# Crystals of three elements: minimum optical phonon frequency, maximum zone-centre phonon frequency without LO shift, density and density of states near the Fermi level from calculation

For each of 6 crystals of three elements, the following table gives the minimum optical phonon frequency, maximum zone-centre phonon frequency without LO shift, density and density of states near the Fermi level as calculated with PBEsol in CP2K 2026.2.

| crystal | structure | min. optical phonon at Γ (cm⁻¹) | max. phonon at Γ, no LO shift (cm⁻¹) | density (g/cm³) | DOS within 0.2 eV of the Fermi level (states/eV per atom) |
|---|---|---|---|---|---|
| NbCo2Ru | P4/mmm | 163.1 | 245 | 10.3 | 1.013 |
| AlRu2W | Heusler | 150.2 | 319 | 12.2 | 0.977 |
| NbGaN2 | P3m1 | 111.4 | 591 | 6.3 | 0.399 |
| AgAuPb2 | Heusler | 52.5 | 74 | 12.5 | 0.391 |
| YAg3C | Pm-3m | −46.0 | 432 | 8.3 | 0.751 |
| Ni3PbS4 | Pmmm | −76.1 | 423 | 5.8 | 0.529 |

Across the table, the density ranges from 5.8 g/cm³ for Ni3PbS4 to 12.5 g/cm³ for AgAuPb2. In most cases, a higher maximum zone-centre phonon frequency without LO shift goes together with a lower density. Compared with NbCo2Ru, AlRu2W has a higher maximum zone-centre phonon frequency without LO shift (319 cm⁻¹ vs. 245 cm⁻¹) and still a higher density (12.2 g/cm³ vs. 10.3 g/cm³), contrary to the trend. By convention, the phonon frequencies below report imaginary modes as negative numbers, and these mark the structure as unstable in this form.